Maximum zone-centre phonon frequency without LO shift and mean nearest-neighbour distance for a set of crystals that contain tellurium

The maximum zone-centre phonon frequency without LO shift and mean nearest-neighbour distance were calculated for 10 crystals that contain tellurium. The method is PET-OMat-S. The program is UPET.

| crystal | max. phonon at Γ, no LO shift (cm⁻¹) | mean nearest-neighbour distance (Å) |
|---|---|---|
| CrTeO6 (P4mm) | 1003.3 | 1.7843 |
| ZnBeTeS (Cm) | 519.8 | 2.2776 |
| Ga2Cu2Te3S (C2) | 277.4 | 2.4327 |
| La2NiSiTe6 (P4/mmm) | 248.7 | 2.7827 |
| LiSbTe2 (R-3m) | 212.2 | 3.0506 |
| Hg2Sn2TeS3 (Pmmm) | 202.3 | 2.8365 |
| CuAgHgGeTe4 (Ama2) | 179.3 | 2.6450 |
| Cd2TeSe (R3m) | 163.0 | 2.7343 |
| CdSn2Te2Se (P2_1/m) | 138.1 | 3.0253 |
| PtGe2Te3 (Immm) | 134.6 | 2.8461 |

Crystals with a larger mean nearest-neighbour distance mostly have a lower maximum zone-centre phonon frequency without LO shift. LiSbTe2 is an exception. Its mean nearest-neighbour distance is larger than that of Cd2TeSe (3.0506 Å against 2.7343 Å). But its maximum zone-centre phonon frequency without LO shift is higher: 212.2 cm⁻¹ against 163.0 cm⁻¹. The mean nearest-neighbour distance is largest for LiSbTe2 (3.0506 Å) and smallest for CrTeO6 (1.7843 Å).